Point defects in crystals that contain fluorine, calculated gap between filled and empty levels and maximum atomic spin moment

Listed below are 6 point defects in crystals that contain fluorine together with their gap between filled and empty levels and maximum atomic spin moment. All values were calculated with LDA using VASP. Prior to these calculations, the structures were relaxed with PBE.

```
crystal    crystal structure                                     defect  gap between filled and empty levels (eV)  max. spin moment of an atom (μB)
CdPtF6                   R-3               Pt vacancy, cell of 31 atoms                                     0.000                              0.30
RbF                rock salt                F vacancy, cell of 31 atoms                                     0.000                              0.01
PbF2                fluorite                 Ag-doped, cell of 24 atoms                                     0.000                              0.23
NaTeH6O6F                 R3  H vacancy (site 1 of 2), cell of 29 atoms                                     0.412                              0.55
NaAuF4                I4/mcm                F vacancy, cell of 23 atoms                                     0.523                              0.52
BeF2                  P3_121                 Ga-doped, cell of 27 atoms                                     0.565                              0.42
```

A tendency can be seen for the maximum atomic spin moment to be larger in crystals whose gap between filled and empty levels is larger. Ga-doped BeF2 and the H vacancy in NaTeH6O6F go against this. Although the gap between filled and empty levels of Ga-doped BeF2 (0.565 eV) is larger than that of the H vacancy in NaTeH6O6F (0.412 eV), a smaller maximum atomic spin moment is obtained for Ga-doped BeF2: 0.42 μB against 0.55 μB.